For 9 crystals of two elements, effective electron mass and band gap were calculated with PBEsol, using GPAW 26.7.0. The table gives the results.

```
crystal           electron mass (mₑ)  band gap (eV)
CdSe (P6_3mc)                  0.048          0.476
CsAu (CsCl type)               0.216          0.737
BeS2 (Cccm)                    0.241          0.929
Os2Si3 (P-4c2)                 0.324          0.685
SeO3 (R-3c)                    0.373          0.755
SiO2 (Pnma)                    0.482          5.440
In5Cl9 (R-3c)                  0.536          2.596
BeO (wurtzite)                 0.542          7.440
CO2 (P3_221)                   1.206          6.127
```

The effective electron mass ranges from 0.048 mₑ for CdSe to 1.206 mₑ for CO2. Crystals with a larger band gap mostly have a larger effective electron mass as well. Against the trend, CsAu has a larger band gap than Os2Si3, 0.737 eV against 0.685 eV, and an effective electron mass that is smaller, 0.216 mₑ against 0.324 mₑ. Of the crystals listed, 4 contain oxygen. For them the effective electron mass averages 0.651 mₑ. The remaining crystals average 0.273 mₑ.